Each row is one of 14 crystals of space group I4/mcm. The columns give band gap, density and mean nearest-neighbour distance. Every value was calculated with WC, using SIESTA. Band gaps from WC are typically too small compared with measurement.

| crystal | band gap (eV) | density (g/cm³) | mean nearest-neighbour distance (Å) |
|---|---|---|---|
| CoGe2 | 0.00 | 8.185 | 2.497 |
| AlPd3 | 0.00 | 9.934 | 2.571 |
| PdPb2 | 0.00 | 12.258 | 2.966 |
| PdGe2 | 0.00 | 8.263 | 2.631 |
| RbInS2 | 2.13 | 4.085 | 2.740 |
| PbTiO3 | 1.56 | 8.285 | 2.120 |
| SrTiO3 | 1.86 | 5.144 | 2.095 |
| InSe | 0.00 | 6.019 | 2.826 |
| Al2Cu | 0.00 | 4.453 | 2.518 |
| KInS2 | 2.12 | 3.629 | 2.716 |
| InTlS2 | 0.70 | 6.341 | 2.720 |
| CsInS2 | 2.10 | 4.409 | 2.762 |
| CaTiO3 | 2.33 | 4.057 | 2.039 |
| LuScO3 | 0.76 | 6.827 | 2.141 |

The trend is negative. A larger band gap usually comes with a lower density. The trend fails for PbTiO3 and Al2Cu. By band gap, PbTiO3 is ahead: 1.56 eV against 0.00 eV. By density, the result is higher for PbTiO3: 8.285 g/cm³ against 4.453 g/cm³.